Values of longitudinal speed of sound, Debye temperature, elastic constant C13 and Young's modulus for crystals of space group R3m

This table lists the longitudinal speed of sound, Debye temperature, elastic constant C13 and Young's modulus of 19 crystals of space group R3m, calculated with MACE-MPA-0 in MACE.

```
crystal     longitudinal speed of sound (km/s)  elastic Debye temperature (K)  C13 (GPa)  Young's modulus (GPa)
Ge4Te3Se                                   3.0                         176.99         22                   38.0
InCdSbS                                    3.6                         189.48         27                   43.1
Mn2TeSe                                    3.6                         192.23         25                   37.6
Y2Pt2SbAs                                  4.0                         222.13         76                   88.9
Zn4Te2SeS                                  3.9                         228.26         26                   54.1
Zn5Te2SeS2                                 4.0                         241.89         27                   57.0
MgCd4O5                                    4.6                         253.96         74                   57.8
TaAlWC                                     4.6                         302.03        116                  152.5
Zn7Se3S4                                   4.8                         302.94         36                   75.6
MnFeNiPt                                   4.3                         323.63         65                  158.8
YSc2Al2As5                                 5.1                         331.37         54                   95.1
Ga2In3AsN4                                 5.0                         337.91         61                  108.3
Ga5AsP3N                                   5.2                         340.04         48                   89.5
TaGaC2                                     5.2                         366.38        108                  153.8
Si6SnC                                     5.8                         369.30         57                   75.8
AlInCdO4                                   5.8                         382.77        108                  115.2
Ni2MoSi3                                   6.3                         399.07        154                  132.8
HfTi2Ta2N5                                 6.0                         442.05        238                  252.0
HfTi2Nb2N5                                 7.3                         583.02        227                  322.3
```

At 322.3 GPa, the Young's modulus of HfTi2Nb2N5 is the highest Young's modulus here. The lowest Young's modulus is that of Mn2TeSe, at 37.6 GPa. There is a general tendency here: the elastic constant C13 is mostly higher where the Young's modulus is higher.

YSc2Al2As5 and MgCd4O5 go against the trend. With 95.1 GPa against 57.8 GPa, YSc2Al2As5 has the higher Young's modulus, yet its elastic constant C13 of 54 GPa is lower than the 74 GPa of MgCd4O5. A further case is MnFeNiPt compared with AlInCdO4. With 158.8 GPa against 115.2 GPa, the Young's modulus of MnFeNiPt is higher, yet its elastic constant C13 is lower: 65 GPa for MnFeNiPt and 108 GPa for AlInCdO4. Whether every one of these crystals can be made is not something these calculations show. A few exist only on paper.